We ran PET-OMAD-S in UPET on 11 crystals of space group Imm2. What came out is the Young's modulus, Poisson's ratio and density you see in the table. One column doesn't come from the calculations: the mean atomic mass. You get that from the formula.

| crystal | Young's modulus (GPa) | mean atomic mass (u) | Poisson's ratio | density (g/cm³) |
|---|---|---|---|---|
| TaVN2 | 542 | 64.98 | 0.216 | 11.2 |
| TaMoC2 | 446 | 75.23 | 0.254 | 11.7 |
| Si7Ge3 | 119 | 41.45 | 0.256 | 3.3 |
| Si9Ge | 124 | 32.54 | 0.258 | 2.7 |
| Si9Sn | 110 | 37.15 | 0.273 | 2.9 |
| Si9Pb | 104 | 46.00 | 0.277 | 3.5 |
| Si3Ge2Sn | 92 | 58.04 | 0.279 | 4.2 |
| Si2Ge3Sn | 87 | 65.46 | 0.281 | 4.7 |
| MgAl2In2CdS8 | 71 | 48.34 | 0.339 | 3.9 |
| ZnCd4Te3Se2 | 42 | 105.58 | 0.345 | 5.8 |
| Ti2TaVMo2 | 140 | 86.59 | 0.363 | 9.0 |

Put the Poisson's ratio next to the Young's modulus. Mostly, when one goes up, the other goes down. But look at Ti2TaVMo2 and Si9Pb. Ti2TaVMo2 has the higher Poisson's ratio, 0.363 against 0.277. Yet its Young's modulus is higher: 140 GPa against 104 GPa.